Computed longitudinal speed of sound, formation energy and Debye temperature across crystals that contain bismuth

Below are 6 crystals that contain bismuth with their longitudinal speed of sound, formation energy and Debye temperature. All values were calculated in SIESTA 5.4.2 at the WC level.

| crystal | structure | longitudinal speed of sound (km/s) | formation energy (eV/atom) | elastic Debye temperature (K) |
|---|---|---|---|---|
| AlGaBi2 | P3m1 | 3.30 | 0.09 | 188.04 |
| K2TaBiO6 | Fm-3m | 6.20 | -1.96 | 519.22 |
| BaAgBi | P6_3/mmc | 3.13 | -0.71 | 189.81 |
| Ba2BiSbCl2O4 | Amm2 | 3.62 | -2.18 | 233.77 |
| SrBiSbO6 | P312 | 4.81 | -1.66 | 338.12 |
| Si3Bi4 | P-43m | 3.06 | 0.32 | 167.79 |

There is a general tendency here for a higher formation energy to go with a lower Debye temperature. K2TaBiO6 goes against this: its formation energy is higher than that of Ba2BiSbCl2O4 (-1.96 eV/atom against -2.18 eV/atom), yet its Debye temperature of 519.22 K is higher than the 233.77 K of Ba2BiSbCl2O4. Averaged over the 3 crystals that contain oxygen, the formation energy is -1.93 eV/atom. The remaining crystals average -0.10 eV/atom. Si3Bi4 has the highest formation energy, at 0.32 eV/atom. Ba2BiSbCl2O4 has the lowest, at -2.18 eV/atom.